Silicon interstitials: density of states near the Fermi level and defect formation energy

For 19 silicon interstitials we tabulate the density of states near the Fermi level and defect formation energy. These are computed results, obtained with PBEsol using GPAW.

\begin{tabular}{lrrrr}
\hline
crystal & crystal structure & defect & DOS within 0.4 eV of the Fermi level (states/eV per atom) & defect formation energy (eV) \\
\hline
PtSi & Pnma & Si interstitial, cell of 33 atoms & 0.312 & 6.24 \\
NiSi2 & fluorite & Si interstitial, cell of 25 atoms & 0.329 & 4.78 \\
BaSi2 & P6/mmm & Si interstitial, cell of 37 atoms & 0.517 & 4.19 \\
HfTi3Si4 & Pm & Si interstitial, cell of 33 atoms & 0.431 & 3.63 \\
Pt2MoSi3 & Pmc2\_1 & Si interstitial, cell of 25 atoms & 0.351 & 3.40 \\
Si5Ge2SnC4 & Cm & Si interstitial, cell of 25 atoms & 0.170 & 3.16 \\
Co3NiSi8 & I4/mmm & Si interstitial, cell of 25 atoms & 0.229 & 3.13 \\
Si3Sn2C & P3m1 & Si interstitial, cell of 25 atoms & 0.257 & 2.26 \\
Pt2Si & I4/mmm & Si interstitial, cell of 25 atoms & 0.386 & 2.23 \\
Zr3Cu4Si2 & P-62m & Si interstitial, cell of 28 atoms & 0.404 & 2.19 \\
SiGe2Sn & P3m1 & Si interstitial, cell of 37 atoms & 0.208 & 2.17 \\
MoSi4C5 & P3m1 & Si interstitial, cell of 41 atoms & 0.217 & 1.68 \\
Li15Si4 & I-43d & Si interstitial, cell of 39 atoms & 0.160 & 1.16 \\
HfTaSi2 & R-3m & Si interstitial, cell of 29 atoms & 0.487 & 0.78 \\
Al8Si3C3 & Cm & Si interstitial, cell of 29 atoms & 0.246 & 0.57 \\
Si3Ge2C & P3m1 & Si interstitial, cell of 25 atoms & 0.208 & 0.46 \\
TaSiC2 & P3m1 & Si interstitial, cell of 37 atoms & 0.276 & 0.31 \\
LaYSi & I4/mmm & Si interstitial, cell of 31 atoms & 0.969 & -0.20 \\
V2Co3Si4 & P-3m1 & Si interstitial, cell of 37 atoms & 0.493 & -1.90 \\
\hline
\end{tabular}

Knowing the density of states near the Fermi level of a crystal here tells us little about its defect formation energy. The 3 crystals that contain germanium have a mean density of states near the Fermi level of 0.195 states/eV per atom, the others a mean of 0.379 states/eV per atom.

The energies below are for neutral defects, where atoms are exchanged with the pure elements.